This brief collects calculated values of minimum direct gap and electron affinity for 9 films that contain lithium. All calculations were done with PBE in GPAW. These calculations start from structures that had already been relaxed with PBEsol.

```
crystal           crystal structure                     film  minimum direct gap (eV)  electron affinity (eV)
RbLiF2(001)                    C2/c                   11.6 Å                     5.15                     0.9
Li2CO3(001)                    C2/c                    8.4 Å                     5.16                     1.0
LiI(001)                          –  15 Å, Li at the surface                     4.45                     1.5
LiLa2TaO6(010)               P2_1/c                   11.5 Å                     3.59                     2.1
Li2AgCl3(010)                  Immm                   13.1 Å                     2.89                     2.6
LiAgTe(110)            half-Heusler                    6.9 Å                     1.43                     3.5
Li2TaNbO6(11-20)                R-3                   10.3 Å                     3.17                     3.8
LiScTe2(11-20)                  R3m                    9.2 Å                     0.83                     3.8
LiInO2(001)                I4_1/amd                    4.6 Å                     1.13                     4.5
```

As a rule, the minimum direct gap is smaller where the electron affinity is larger, though the trend is not strict. One exception is Li2TaNbO6(11-20). Its electron affinity of 3.8 eV is larger than the 3.5 eV of LiAgTe(110), but its minimum direct gap, 3.17 eV, is larger than that of LiAgTe(110), 1.43 eV. The minimum direct gap is largest for Li2CO3(001) and smallest for LiScTe2(11-20), with values of 5.16 eV and 0.83 eV.